# The degree of spin polarisation near the Fermi level and net spin moment per atom of crystals that contain palladium

Calculations with revPBE in SIESTA provided the degree of spin polarisation near the Fermi level and net spin moment per atom of 16 crystals that contain palladium, which are listed in the table below. Before these calculations, all structures were relaxed with PBE.

```
crystal            degree of spin polarisation (%)  net moment per atom (μB)
MnCoPd2 (Cm)                                 62.30                     1.588
Co5Pd (P-6m2)                                66.78                     1.458
Fe4Pd (I4/mmm)                               69.04                     2.264
Fe3Co2Pd (Cmmm)                              71.56                     2.099
FePd (R-3m)                                  70.17                     1.621
FePdPt (P3m1)                                54.30                     1.236
VPd2Pb (Heusler)                             56.39                     0.632
CoPd2Pt (Cm)                                 58.72                     0.738
MnNi6Pd (P4/mmm)                             56.54                     0.931
FeCoPd2 (Cm)                                 67.09                     1.388
Fe3PdN (Pm-3m)                               73.74                     1.685
Ni3Pd (C2/m)                                 80.29                     0.602
CoNiPd2 (Cm)                                 78.10                     0.829
Ni5Pd (P-6m2)                                82.39                     0.613
Ni3Pd (P4/mmm)                               79.46                     0.590
Fe3Co2Pd (P4/mmm)                            56.82                     2.059
```

Here the degree of spin polarisation near the Fermi level varies without clear regard to the net spin moment per atom.